What follows is a table of band gaps for 8 crystals of space group Pmn2_1, computed with PBE in SIESTA. The structures were not relaxed with the same method. That step had been done with r2SCAN beforehand. Only the mean atomic mass is not a calculated value here. It is taken from the formula of each crystal. Band gaps calculated with PBE are usually smaller than measured ones.

| crystal | band gap (eV) | mean atomic mass (u) |
|---|---|---|
| NbVO5 | 1.653 | 32.0 |
| Li3TaO4 | 5.415 | 33.2 |
| Al2AsP | 1.717 | 40.0 |
| NiRuSi2 | 0.000 | 54.0 |
| HfTi3Si4 | 0.000 | 54.3 |
| HfWO5 | 0.954 | 63.2 |
| TaNb2N3 | 0.000 | 68.1 |
| Ti2PdPtSi2 | 0.000 | 75.6 |

Averaged over the 3 crystals that contain oxygen, the band gap is 2.674 eV. For the remaining crystals the mean is 0.343 eV. On the whole, the band gap goes down as the mean atomic mass goes up: where the mean atomic mass is higher, the band gap is mostly smaller. Compare HfWO5 with NiRuSi2: the mean atomic mass is 63.2 u for HfWO5 and 54.0 u for NiRuSi2, so HfWO5 has the higher mean atomic mass. Even so, its band gap of 0.954 eV is larger than the 0.000 eV of NiRuSi2.